Crystals that contain oxygen and their calculated effective electron mass and minimum direct gap

What follows is a table of 11 crystals that contain oxygen together with their effective electron mass and minimum direct gap, each value calculated with PBEsol in VASP.

| crystal | structure | electron mass (mₑ) | minimum direct gap (eV) |
|---|---|---|---|
| BaZnCO3F2 | P6_3/m | 0.533 | 4.99 |
| ScGaO3 | R3c | 0.481 | 3.93 |
| NaScHf2O6 | Pmm2 | 0.794 | 3.44 |
| SrZr3Pb2O9 | Amm2 | 0.682 | 3.34 |
| KLaTiSnO6 | F-43m | 2.835 | 3.00 |
| GaBiO3 | Cm | 0.366 | 2.80 |
| LaTaPb2O6 | C2/m | 0.360 | 1.88 |
| KLiO | I4/mmm | 0.487 | 1.58 |
| GeSnO4 | Pmn2_1 | 0.189 | 0.97 |
| AgAuO | Cmme | 0.429 | 0.54 |
| K2NbBiO6 | Fm-3m | 0.251 | 0.49 |

In general, a larger minimum direct gap goes along with a larger effective electron mass in these crystals, with some exceptions. The comparison between BaZnCO3F2 and KLaTiSnO6 departs from this pattern, since BaZnCO3F2 has the larger minimum direct gap, 4.99 eV against 3.00 eV, while its effective electron mass is smaller, 0.533 mₑ against 2.835 mₑ.